What you see in the table are the elastic constant C33, transverse speed of sound and minimum optical phonon frequency of 10 crystals of space group P-4m2, calculated with PBEsol using the unnamed plane-wave code.

| crystal | C33 (GPa) | transverse speed of sound (km/s) | min. optical phonon at Γ (cm⁻¹) |
|---|---|---|---|
| Ga3CuAs2Se2 | 99 | 2.525 | 55.28 |
| Ge3Pb | 77 | 2.011 | 40.47 |
| Al3AgAs2Se2 | 93 | 2.420 | 35.71 |
| TiAl2W5 | 453 | 3.061 | 105.88 |
| NbIr2Mo5 | 514 | 3.013 | 82.28 |
| Hg4Te3Se | 53 | 1.320 | 16.50 |
| Al2W5Mo | 512 | 3.168 | 125.77 |
| TiIr2Mo5 | 518 | 3.076 | 83.20 |
| Ti2Al2Cu2PdPt | 187 | 2.314 | 47.95 |
| TiPt2Mo5 | 454 | 2.802 | 91.99 |

In general, a higher minimum optical phonon frequency comes with a higher transverse speed of sound in this table, with some exceptions. One pair that breaks the pattern is Ge3Pb and Al3AgAs2Se2. The minimum optical phonon frequency of Ge3Pb is 40.47 cm⁻¹ and that of Al3AgAs2Se2 is 35.71 cm⁻¹, yet the transverse speed of sound of Ge3Pb, 2.011 km/s, is lower than the 2.420 km/s of Al3AgAs2Se2.